For 9 crystals that contain gallium, the minimum direct gaps come from calculations with HSE06+D3(BJ) in VASP. The table collects them. Relaxation of the structures was done earlier, with PBE. The mean atomic mass comes from the formula, not from the calculations.

| crystal | structure | minimum direct gap (eV) | mean atomic mass (u) |
|---|---|---|---|
| Al2Ga2InAs5 | R3m | 1.0 | 68 |
| Ga2InP3 | P6_3mc | 1.7 | 58 |
| Ga4AsP3 | P3m1 | 1.7 | 56 |
| GaP | R-3m | 1.9 | 50 |
| GaP | wurtzite | 2.1 | 50 |
| GaN | NiAs type | 2.6 | 42 |
| GaP | zinc blende | 2.6 | 50 |
| GaN | wurtzite | 3.0 | 42 |
| GaN | rock salt | 3.6 | 42 |

The minimum direct gap and the mean atomic mass tend to move in opposite directions. A larger minimum direct gap usually comes with a lower mean atomic mass. Of the crystals in the table, 3 contain nitrogen. They average 3.1 eV in minimum direct gap. The remaining crystals average 1.8 eV.